Calculated here with HSE06@PBE in GPAW 26.7.0: band gaps of 11 crystals of space group P2 that contain oxygen, one row per crystal. No relaxation was part of these runs. The structures had already been relaxed with r2SCAN. The column for mean atomic mass is fixed by each formula and was not calculated.

```
crystal      mean atomic mass (u)  band gap (eV)
ZrSiGeO6                    31.99          6.382
ZrHfSiGeO8                  41.54          6.307
HfSiGeO6                    41.69          6.288
LuYTa2O8                    62.81          6.003
HfSi2GeO8                   36.27          5.602
Y2TaNbO8                    48.30          5.600
MgCdW2O8                    52.70          4.928
Hf2GeSnO8                   56.36          4.823
SiGe2Sn3O12                 40.08          4.112
Ge3SnO8                     38.72          3.474
SiGePbO6                    44.88          3.310
```

For this set, mean atomic mass shows no obvious dependence on band gap. The 3 crystals that contain tin have a mean band gap of 4.136 eV, against 5.553 eV for the rest.

Whether every crystal listed here can actually be made is not settled by calculations like these, and some are known only on paper.